### Results for point defects in crystals that contain carbon: distance to the site's neighbours and change in volume per atom

For 12 point defects in crystals that contain carbon, the distance to the site's neighbours and change in volume per atom were calculated with r2SCAN+rVV10 using VASP 6.6.1, and the results are given below.

<table>
<tr><th>crystal</th><th>crystal structure</th><th>defect</th><th>mean distance to neighbours (Å)</th><th>change in volume (%)</th></tr>
<tr><td>Pb2Se2C</td><td>I-4m2</td><td>As-doped, cell of 25 atoms</td><td>2.78</td><td>3.81</td></tr>
<tr><td>Si4SnC</td><td>P3m1</td><td>O-doped, −1.6% biaxial strain in the (0001) plane, cell of 24 atoms</td><td>2.52</td><td>-0.52</td></tr>
<tr><td>Zr2HfCN2</td><td>P-3m1</td><td>S-doped, cell of 24 atoms</td><td>2.47</td><td>2.95</td></tr>
<tr><td>Zr2CN</td><td>P4/mmm</td><td>16.7% Hf</td><td>2.33</td><td>-0.87</td></tr>
<tr><td>W2C</td><td>P-31m</td><td>S-doped, cell of 27 atoms</td><td>2.30</td><td>3.04</td></tr>
<tr><td>Nb2W3C2N3</td><td>P-6m2</td><td>B-doped, cell of 40 atoms</td><td>2.24</td><td>0.38</td></tr>
<tr><td>Nb2PC</td><td>P6_3/mmc</td><td>Ta-doped, cell of 32 atoms</td><td>2.21</td><td>-0.06</td></tr>
<tr><td>Ta4NbC5</td><td>R-3m</td><td>25% W</td><td>2.20</td><td>-1.37</td></tr>
<tr><td>TaSi5C6</td><td>P3m1</td><td>Ga-doped, cell of 48 atoms</td><td>2.00</td><td>0.83</td></tr>
<tr><td>TiSi6C7</td><td>R3m</td><td>16.7% Al</td><td>2.00</td><td>2.38</td></tr>
<tr><td>HgCN2</td><td>P2_1/c</td><td>Ge-doped, cell of 32 atoms</td><td>1.94</td><td>4.72</td></tr>
<tr><td>C</td><td>R-3m</td><td>3.12% N</td><td>1.41</td><td>-1.29</td></tr>
</table>

In this table, change in volume per atom and distance to the site's neighbours show no clear relation. The largest distance to the site's neighbours in the table belongs to As-doped Pb2Se2C (2.78 Å), the smallest to C with 3.12% N (1.41 Å).